The table lists minimum direct gap and mean nearest-neighbour distance for 14 films with (110) faces. All values were calculated with r2SCAN in the unnamed code.

```
crystal        crystal structure    film  minimum direct gap (eV)  mean nearest-neighbour distance (Å)
InP(110)             zinc blende  10.4 Å                    1.464                                 2.54
Rb2Se(110)          antifluorite  23.0 Å                    2.051                                 3.45
K2NaAlF6(110)              Fm-3m  11.5 Å                    6.426                                 2.02
CuCl(110)            zinc blende   5.6 Å                    1.987                                 2.25
YScInN3(110)                I4mm   4.7 Å                    0.924                                 2.22
GaN(110)             zinc blende   8.0 Å                    2.010                                 1.90
HfNiGe(110)         half-Heusler  12.3 Å                    0.418                                 2.46
InAgS2(110)               Pna2_1  10.6 Å                    1.125                                 2.43
SrCaTe2(110)              P4/mmm  16.2 Å                    2.175                                 3.22
KCl(110)               rock salt  11.3 Å                    5.117                                 3.08
HfSiO4(110)             I4_1/amd  11.7 Å                    5.167                                 1.71
LiF(110)               rock salt   7.2 Å                    6.894                                 1.92
KNaSe(110)          half-Heusler   5.2 Å                    2.463                                 2.97
HgTe(110)            zinc blende  14.0 Å                    0.586                                 2.78
```

Knowing the mean nearest-neighbour distance of a crystal here does not help to guess its minimum direct gap. The mean nearest-neighbour distance of GaN(110) is 1.90 Å. For LiF(110), it is 1.92 Å, nearly the same. But the minimum direct gap values are 2.010 eV and 6.894 eV. The largest mean nearest-neighbour distance in the table belongs to Rb2Se(110). The smallest belongs to HfSiO4(110).